This table gives calculated band gaps for 10 crystals of space group I-4m2. The calculations used LDA and were run in GPAW 26.7.0. The structures come from an earlier relaxation with PBEsol. Unlike the other columns, the mean atomic mass needs no calculation. The formula gives it.

```
crystal    mean atomic mass (u)  band gap (eV)
HfTiSi2O8                    34            2.6
YNbO4                        41            1.9
Al2GaP3                      36            1.5
Si5Ge                        36            0.4
K5BaSrSb3                    79            0.4
Si2Sn                        58            0.2
HfTiNiSi2                    68            0.0
GeBiSbSe4                   103            0.0
HfVNiSi2                     69            0.0
Ga3Sb2As                     88            0.0
```

- Where the mean atomic mass is higher, the band gap is usually smaller.
- Compare K5BaSrSb3 and HfTiNiSi2. The mean atomic mass is 79 u for K5BaSrSb3 and 68 u for HfTiNiSi2, so K5BaSrSb3 has the higher mean atomic mass. Still, its band gap of 0.4 eV is larger than the 0.0 eV of HfTiNiSi2.
- The 3 crystals that contain antimony have a mean band gap of 0.1 eV, the rest one of 0.9 eV.